### Computed band gap, effective hole mass and transverse speed of sound of selected crystals that contain nitrogen

The following table gives calculated band gap, effective hole mass and transverse speed of sound for 14 crystals that contain nitrogen. The calculations used PBE and were carried out with Quantum ESPRESSO.

| crystal | band gap (eV) | hole mass (mₑ) | transverse speed of sound (km/s) |
|---|---|---|---|
| ScAl2InN4 (I-4) | 2.45 | 1.601 | 4.0 |
| ScInN2 (R3m) | 1.20 | 0.935 | 3.0 |
| HfNF (Pmn2_1) | 2.78 | 0.902 | 2.6 |
| YInN2 (P4/nmm) | 0.74 | 0.716 | 3.8 |
| ScInN2 (Pmmn) | 1.69 | 0.582 | 4.0 |
| ScAl2In3N6 (P31m) | 1.23 | 0.544 | 3.5 |
| BN (zinc blende) | 4.47 | 0.523 | 10.5 |
| YSc2In2N5 (Immm) | 1.02 | 0.477 | 4.2 |
| LaSc2AlN4 (P2/m) | 0.36 | 0.405 | 4.2 |
| YScInN3 (I4mm) | 0.70 | 0.379 | 4.0 |
| YSc2InN4 (P4/mmm) | 0.34 | 0.364 | 4.5 |
| ScN (P6_3/mmc) | 0.46 | 0.344 | 4.4 |
| YSc2AlN4 (P2/m) | 0.33 | 0.339 | 5.2 |
| ScAlN2 (P4/mmm) | 0.75 | 0.296 | 6.4 |

The transverse speed of sound ranges from 2.6 km/s for HfNF to 10.5 km/s for BN. A larger effective hole mass goes, for most of the crystals, with a lower transverse speed of sound. BN and ScN run against the tendency: with an effective hole mass of 0.523 mₑ against 0.344 mₑ, BN has the larger effective hole mass, whereas its transverse speed of sound, 10.5 km/s against 4.4 km/s, is higher. ScAl2InN4 and ScAl2In3N6 also do not follow the tendency. The effective hole mass of ScAl2InN4 is 1.601 mₑ and that of ScAl2In3N6 is 0.544 mₑ, so ScAl2InN4 has the larger effective hole mass. Its transverse speed of sound, however, is 4.0 km/s, which is higher than the 3.5 km/s of ScAl2In3N6.